Films with (100) faces: density of states near the Fermi level and surface energy

The following table presents calculated values of the density of states near the Fermi level and surface energy for 9 films with (100) faces. The calculations were performed in VASP with PBE.

\begin{tabular}{lrrrr}
\hline
crystal & crystal structure & film & DOS within 0.2 eV of the Fermi level (states/eV per atom) & surface energy (J/m²) \\
\hline
Na2Au3(100) & Immm & 7.1 Å & 0.37 & 0.605 \\
Ag(100) & C2/m & 8.8 Å & 0.33 & 0.890 \\
LiAl3(100) & I4/mmm & 6.1 Å & 0.34 & 0.902 \\
Ti4O5(100) & I4/m & 13.3 Å & 0.45 & 1.230 \\
NiIrGe2(100) & Pmn2\_1 & 7.3 Å & 0.60 & 1.533 \\
Fe2CoNi(100) & Imm2 & 4.9 Å & 0.92 & 2.144 \\
FeNi4(100) & C2/m & 10.8 Å & 1.34 & 2.274 \\
Hf3CN2(100) & C2/m & 14.6 Å & 0.38 & 3.377 \\
NbW2(100) & I4/mmm & 6.4 Å & 0.93 & 3.469 \\
\hline
\end{tabular}

The density of states near the Fermi level and the surface energy tend to increase together: crystals with a higher density of states near the Fermi level mostly show a higher surface energy. Compared with Hf3CN2(100), NiIrGe2(100) has the higher density of states near the Fermi level (0.60 states/eV per atom against 0.38 states/eV per atom) and nevertheless the lower surface energy (1.533 J/m² against 3.377 J/m²), contrary to the tendency. Averaged over the 3 crystals that contain nickel, the density of states near the Fermi level is 0.95 states/eV per atom. For the others, the mean is 0.47 states/eV per atom. In density of states near the Fermi level, Fe2CoNi(100) and NbW2(100) are almost equal, at 0.92 states/eV per atom and 0.93 states/eV per atom. In surface energy, by contrast, they differ distinctly, at 2.144 J/m² and 3.469 J/m². Of the crystals in the table, FeNi4(100) has the highest density of states near the Fermi level (1.34 states/eV per atom) and Ag(100) the lowest (0.33 states/eV per atom).